## Crystals of space group P6_3/mmc and their density and volume per atom

Below are 10 crystals of space group P6_3/mmc. Their density and volume per atom were calculated with PBE. The program was VASP. The column with the mean atomic mass needs no calculation. The formula determines it. PBE usually gives volumes slightly larger than measured ones. So its densities are slightly too low.

| crystal | density (g/cm³) | mean atomic mass (u) | volume per atom (Å³) |
|---|---|---|---|
| Sc3Zr | 3.90 | 57 | 24.10 |
| Cr2AlC | 5.35 | 36 | 11.09 |
| InB3 | 5.02 | 37 | 12.17 |
| KAlAs3 | 4.02 | 58 | 24.05 |
| Si2P | 3.34 | 29 | 14.46 |
| Rb | 1.55 | 85 | 91.51 |
| Mo3Si | 8.73 | 79 | 15.03 |
| Sr2MgAl3 | 3.09 | 47 | 25.15 |
| Sb2Se3 | 5.48 | 96 | 29.13 |
| InP | 4.75 | 73 | 25.51 |

Crystals with a larger volume per atom mostly have a higher mean atomic mass as well. The tendency does not hold for Sr2MgAl3 and Mo3Si. The volume per atom of Sr2MgAl3 is 25.15 Å³, that of Mo3Si is 15.03 Å³. The mean atomic mass of Sr2MgAl3 is 47 u, that of Mo3Si is 79 u, so it is lower for Sr2MgAl3. The largest volume per atom in the table belongs to Rb, at 91.51 Å³. The smallest belongs to Cr2AlC, at 11.09 Å³.